Listed below are the degree of spin polarisation near the Fermi level and density of states near the Fermi level of 9 crystals that contain oxygen, as calculated with PBEsol in VASP 6.6.1. The structures used here come from an earlier relaxation with PBE. Unlike the other columns, the mean atomic mass is simply worked out from the formula.

```
crystal    structure  degree of spin polarisation (%)  mean atomic mass (u)  DOS within 0.2 eV of the Fermi level (states/eV per atom)
VAl2BiO6          R3                           100.00                 40.99                                                        0.5
GeFe2O4        I-42m                            99.44                 35.47                                                        0.7
KLaCr2O6      P4/mmm                            99.38                 37.80                                                        0.5
VBiO3            R3m                            96.79                 61.58                                                        0.6
Ba2ZnOsO6      Fm-3m                            86.35                 62.63                                                        0.5
LaYFe2O6      P4/mmm                            63.66                 43.55                                                        0.5
Sr2ZrRuO6     P4/mmm                            47.02                 46.35                                                        0.3
CrBiPO        P4/nmm                            17.14                 76.99                                                        0.4
RuSnPb2O6     P4/mmm                             5.32                 73.02                                                        0.4
```

- On the whole, a higher degree of spin polarisation near the Fermi level tends to come with a lower mean atomic mass.
- This does not hold for VBiO3 and LaYFe2O6. The degree of spin polarisation near the Fermi level of VBiO3 is higher (96.79 % against 63.66 %), but its mean atomic mass of 61.58 u is higher than the 43.55 u of LaYFe2O6.
- The degree of spin polarisation near the Fermi level is highest for VAl2BiO6 (100.00 %) and lowest for RuSnPb2O6 (5.32 %).